For 21 crystals that contain oxygen, the band gaps shown below come from calculations with HSE06, run in VASP. Before these calculations, the crystal structures had been relaxed with r2SCAN. Of all the numbers in the table, only the mean atomic mass is fixed by the formula instead of calculated. A word of caution: calculations like these do not show that each crystal can be made, and some have never existed outside of paper.

```
crystal,mean atomic mass (u),band gap (eV)
TaNbO4 (Pmn2_1),56.3,0.0
HfSnO4 (R-3m),60.2,3.8
NbO2 (Pbca),41.6,0.0
ZrTi3N4O2 (Amm2),32.3,1.8
La2YTaO7 (Cmmm),60.0,4.7
MoO2 (Fd-3m),42.6,0.0
V2GaBiO8 (P-1),42.4,3.1
Ba3SrO4 (Pm-3m),70.5,3.5
BaTaO3 (P6_3/mmc),73.3,0.0
Sr2ZrSnO6 (I4/m),48.1,5.8
BaCu2O2 (I4_1/amd),59.3,2.7
WO2 (Pbca),71.9,0.0
HfO2 (rutile),70.2,5.6
ZnCd5O6 (P-3m1),60.3,1.0
Ca2ScTaO6 (P4/mmm),40.2,3.2
ZrSi2GeO8 (P3m1),29.0,5.8
Ba3Ta2O8 (R-3m),69.4,6.1
Al2AgAuO4 (C2/m),52.9,2.1
Sr3P2O8 (R-3m),34.8,7.4
Ba2TiRuO6 (Fm-3m),52.0,0.0
ZrTiSn2O6 (Pmm2),47.3,2.3
```

Knowing the band gap of a crystal here says little about its mean atomic mass.